Consider the following 7 crystals of four elements. Their formation energy, maximum atomic spin moment and band gap on the k-point mesh were calculated using VASP 6.6.1 at the PBE+U level, and the results are given in the table. A gap below 0.1 eV counts as zero. We should add that the mean atomic mass comes from the formula of each crystal rather than from the calculations.

| crystal | structure | formation energy (eV/atom) | mean atomic mass (u) | max. spin moment of an atom (μB) | gap on the k-point mesh (eV) |
|---|---|---|---|---|---|
| SrV2Ru2O9 | Cmc2_1 | -1.994 | 38 | 0.17 | 0.0 |
| Li6Mn5SbO12 | C2/m | -2.118 | 26 | 4.59 | 0.2 |
| V3Ni2SbO8 | C2 | -1.888 | 37 | 1.89 | 0.9 |
| CsRbCrF6 | Cmcm | -2.978 | 43 | 2.01 | 1.9 |
| K4CdFe3F12 | R-3m | -2.744 | 33 | 3.77 | 2.5 |
| Cs2VTlF6 | R-3m | -2.973 | 64 | 1.89 | 2.6 |
| RbK2Mn2F7 | I4/mmm | -3.021 | 34 | 4.66 | 4.0 |

The largest maximum atomic spin moment in the table belongs to RbK2Mn2F7, at 4.66 μB, and the smallest to SrV2Ru2O9, at 0.17 μB. The mean atomic mass and the maximum atomic spin moment broadly move in opposite directions: the crystals with a higher mean atomic mass are, for the most part, those with a smaller maximum atomic spin moment. Compare CsRbCrF6 with V3Ni2SbO8: CsRbCrF6 has the higher mean atomic mass, 43 u as against 37 u, and yet its maximum atomic spin moment (2.01 μB) is larger than that of V3Ni2SbO8 (1.89 μB). Of the crystals listed, 3 contain vanadium. Their mean maximum atomic spin moment is 1.32 μB, against 3.76 μB for the others.